## Calculated bulk modulus and shear modulus of crystals that contain oxygen

The bulk modulus and shear modulus shown below were not measured but calculated, with PBEsol in ABINIT 10.8.3, for 12 crystals that contain oxygen.

```
crystal           structure  bulk modulus (GPa)  shear modulus (GPa)
Ba3MgO                Pm-3m                  30                 13.5
Si2CO6                   C2                  81                 63.4
Au2O                  Pn-3m                 119                  2.4
Cu2O                  Pn-3m                 131                  5.3
KNbO3                   R3m                 132                 45.4
ZnO                wurtzite                 145                 40.8
Hf4O                  Pm-3m                 150                 85.2
Li2MoGeO6               R-3                 161                108.5
SrTiO3     cubic perovskite                 186                118.5
ZrO2               P4_2/nmc                 190                 76.5
HfO2               P4_2/nmc                 210                 79.8
NbAlO4                 P2/c                 210                 91.8
```

- If we sort the table by shear modulus, SrTiO3 comes out on top with 118.5 GPa, and Au2O sits at the bottom with 2.4 GPa.
- There is a clear trend between the bulk modulus and the shear modulus. On the whole, the crystals with a higher bulk modulus also show a higher shear modulus.
- The comparison of HfO2 with Li2MoGeO6 goes against the trend. Although HfO2 has the higher bulk modulus of the two, 210 GPa rather than 161 GPa, its shear modulus is lower: 79.8 GPa against 108.5 GPa.